### Crystals of space group Immm that contain copper, calculated lattice parameter a, density and lattice parameter b

Set: 6 crystals of space group Immm that contain copper. Quantities: lattice parameter a, density and lattice parameter b. Source: PET-MAD-S 1.6 calculations in UPET 0.3.1.

| crystal | a (Å) | density (g/cm³) | b (Å) |
|---|---|---|---|
| Al4Cu | 2.786 | 3.836 | 3.828 |
| Al2Cu | 2.766 | 4.594 | 3.707 |
| Sr2CuO3 | 3.512 | 5.489 | 3.919 |
| Al2CuAg2 | 2.921 | 7.164 | 3.936 |
| CuBiO2 | 3.974 | 7.759 | 5.911 |
| CuAgAu2Sn2 | 3.922 | 11.517 | 4.276 |

A larger lattice parameter a usually goes with a larger lattice parameter b in this table. Compare Sr2CuO3 and Al2CuAg2. Sr2CuO3 has the larger lattice parameter a, 3.512 Å against 2.921 Å. Its lattice parameter b, 3.919 Å, is still smaller than the 3.936 Å of Al2CuAg2.